For 11 crystals of space group P-3m1, we calculated the band gaps with PBEsol, using the unnamed code. The results are given below. No calculation enters the mean atomic mass, which is fixed by the chemical formula.

| crystal | mean atomic mass (u) | band gap (eV) |
|---|---|---|
| TiSi | 38 | 0.0 |
| Li3LaBi2 | 96 | 0.1 |
| SrCd2As2 | 92 | 0.2 |
| Si2Ge | 43 | 0.5 |
| BaCd2P2 | 85 | 0.8 |
| SrCd2P2 | 75 | 0.8 |
| BaMg2Sb2 | 86 | 0.8 |
| CaCd2P2 | 65 | 0.9 |
| WSeS | 98 | 0.9 |
| SnBr2 | 93 | 1.8 |
| TaTlP2O8 | 48 | 3.3 |

The band gap spans from 0.0 eV for TiSi to 3.3 eV for TaTlP2O8. Ordering the crystals by mean atomic mass does not produce a recognizable trend in the band gap. SrCd2As2 and SnBr2 are close in mean atomic mass (92 u versus 93 u) but differ clearly in band gap (0.2 eV versus 1.8 eV).